# Table: Young's modulus and density of crystals that contain scandium

For 9 crystals that contain scandium, the Young's modulus and density were calculated with PBEsol in VASP. The results are given below.

| crystal | structure | Young's modulus (GPa) | density (g/cm³) |
|---|---|---|---|
| ScBiH6 | Fm-3m | 40 | 3.2 |
| ScPb3S4 | Pm-3m | 73 | 6.9 |
| Sc4Sb3As | Pm-3m | 102 | 5.5 |
| LaSc3As4 | Pm-3m | 122 | 5.3 |
| ScPdSi | Pnma | 156 | 6.2 |
| ScInO3 | R3c | 186 | 5.7 |
| Sc5AlN6 | Cm | 190 | 3.7 |
| ScHfNi4Si4 | Cmmm | 197 | 7.1 |
| Sc2Al2InN5 | C2/m | 343 | 5.3 |

The data give no clear connection between density and Young's modulus. Across the table, ScHfNi4Si4 is at the top end of the density range with 7.1 g/cm³, and ScBiH6 is at the bottom end with 3.2 g/cm³.